The formation energy and net spin moment per atom of 14 crystals of three elements in this table come from PBE+U calculations in VASP 6.6.1. The mean atomic mass follows directly from the composition and was not calculated.

| crystal | formation energy (eV/atom) | mean atomic mass (u) | net moment per atom (μB) |
|---|---|---|---|
| V2GeO4 (I2_12_12_1) | −2.172 | 34 | 0.00 |
| Rb5FeO4 (Pmn2_1) | −1.463 | 55 | 0.00 |
| Nb2CrO6 (P4_2/mnm) | −2.805 | 37 | 0.44 |
| EuAu4Sb12 (Im-3) | −0.114 | 141 | 0.41 |
| Cr4PbO8 (R-3m) | −2.032 | 42 | 0.77 |
| MnMoO4 (P2/c) | −2.115 | 36 | 0.00 |
| CaMn2F10 (C2) | −2.876 | 26 | 0.46 |
| Gd5Al2Ga (I4/mcm) | −0.317 | 114 | 4.78 |
| Fe5HgO8 (I-4m2) | −1.501 | 43 | 0.29 |
| Eu3AsBr3 (I4_132) | −2.051 | 110 | 3.00 |
| VIr2O6 (P4_2/mnm) | −1.666 | 59 | 0.00 |
| Gd2Ni7P4 (Pmn2_1) | −0.869 | 65 | 1.10 |
| KCr8O13 (R-3) | −2.227 | 30 | 1.04 |
| Cr5Fe3O14 (P31m) | −1.557 | 30 | 0.91 |

Crystals with a higher mean atomic mass mostly have a higher formation energy as well. The trend fails for Eu3AsBr3 against Fe5HgO8. Mean atomic mass: 110 u and 43 u. Formation energy: −2.051 eV/atom and −1.501 eV/atom. So Eu3AsBr3 has the higher mean atomic mass, yet its formation energy is lower. Formation energy ranges from −2.876 eV/atom for CaMn2F10 to −0.114 eV/atom for EuAu4Sb12.